## Results for films with (100) faces: density of states near the Fermi level and work function

Using CP2K 2026.2 with LDA, I calculated the density of states near the Fermi level and work function of 11 films with (100) faces, as listed below. I used structures that had been relaxed beforehand with PBE.

\begin{tabular}{lrrrr}
\hline
crystal & crystal structure & film & DOS within 0.2 eV of the Fermi level (states/eV per atom) & work function (eV) \\
\hline
Ga3Co(100) & P4\_2/mnm & 6.3 Å & 0.8 & 4.4 \\
ZrCoH3(100) & Cmcm & 3.5 Å & 0.4 & 4.0 \\
Ca3Al2GaSb(100) & Imm2 & 8.6 Å & 0.4 & 3.7 \\
ScCu3(100) & I4/mmm & 5.9 Å & 0.6 & 4.1 \\
Zr2Si3Ge(100) & C2 & 6.7 Å & 0.6 & 4.3 \\
V3B2(100) & P4/mbm & 5.7 Å & 0.9 & 4.4 \\
AlCu(100) & C2/m & 17.3 Å & 0.3 & 4.7 \\
AlIn6(100) & C2/m & 5.8 Å & 0.5 & 4.2 \\
ZnCu2(100) & C2/m & 11.8 Å & 0.3 & 4.6 \\
TiVCo2Si2(100) & Pmn2\_1 & 3.6 Å & 1.1 & 4.8 \\
MoSiGe(100) & I4mm & 4.9 Å & 0.6 & 5.0 \\
\hline
\end{tabular}

There was no clear trend between the work function and the density of states near the Fermi level in this set.